Bulk modulus, effective hole mass and effective electron mass for crystals that contain bromine

The table gives bulk modulus, effective hole mass and effective electron mass for 9 crystals that contain bromine, calculated with PBE in Quantum ESPRESSO 7.5.

| crystal | structure | bulk modulus (GPa) | hole mass (mₑ) | electron mass (mₑ) |
|---|---|---|---|---|
| Li4BrCl3 | Pm-3m | 30.0 | 1.319 | 0.44 |
| CsTlBr2 | P-3m1 | 12.9 | 1.650 | 0.42 |
| KTlBr2 | P-3m1 | 14.5 | 1.196 | 0.41 |
| Rb4Br3Cl | Pm-3m | 12.3 | 1.591 | 0.40 |
| Cs2Ca2BrCl5 | I4/mmm | 23.0 | 1.510 | 0.39 |
| Cs3KBr4 | Im-3m | 12.7 | 1.756 | 0.37 |
| CsK3Br4 | Im-3m | 14.3 | 1.426 | 0.35 |
| LiBr | rock salt | 25.9 | 1.109 | 0.35 |
| CsPbBr3 | cubic perovskite | 18.6 | 0.180 | 0.23 |

On the whole, the bulk modulus is lower where the effective hole mass is larger. Li4BrCl3 and CsPbBr3 are an exception. The effective hole mass of Li4BrCl3, 1.319 mₑ, exceeds that of CsPbBr3, 0.180 mₑ, yet the bulk modulus of Li4BrCl3 is higher: 30.0 GPa against 18.6 GPa. The same holds for Cs2Ca2BrCl5 compared with KTlBr2. The effective hole mass of Cs2Ca2BrCl5, 1.510 mₑ, is larger than the 1.196 mₑ of KTlBr2, yet its bulk modulus, 23.0 GPa, is higher than 14.5 GPa. The bulk modulus ranges from 12.3 GPa for Rb4Br3Cl to 30.0 GPa for Li4BrCl3. The 3 crystals that contain potassium have a mean bulk modulus of 13.8 GPa. The others average 20.4 GPa.